## Minimum direct gap and effective electron mass of crystals of space group I4/m, calculated values

The table lists the minimum direct gap and effective electron mass of 7 crystals of space group I4/m, calculated with PBEsol in GPAW. Prior to these calculations, all structures were relaxed using PBE. The mean atomic mass column follows from the formulas and is not an outcome of the calculations.

| crystal | mean atomic mass (u) | minimum direct gap (eV) | electron mass (mₑ) |
|---|---|---|---|
| YIn4N5 | 61.8 | 0.62 | 0.093 |
| Mg4ZnO5 | 24.3 | 3.58 | 0.315 |
| Sr2HfSnO6 | 56.8 | 3.82 | 0.369 |
| YAl4N5 | 26.7 | 2.67 | 0.396 |
| Sr2ZrSnO6 | 48.1 | 3.79 | 0.495 |
| Sr2ZrHfO6 | 54.1 | 3.81 | 0.670 |
| Sr2PtSO6 | 49.8 | 1.62 | 1.275 |

For these crystals, effective electron mass and minimum direct gap vary largely independently of one another. Among the crystals listed, Sr2HfSnO6 has the largest minimum direct gap (3.82 eV) and YIn4N5 the smallest (0.62 eV).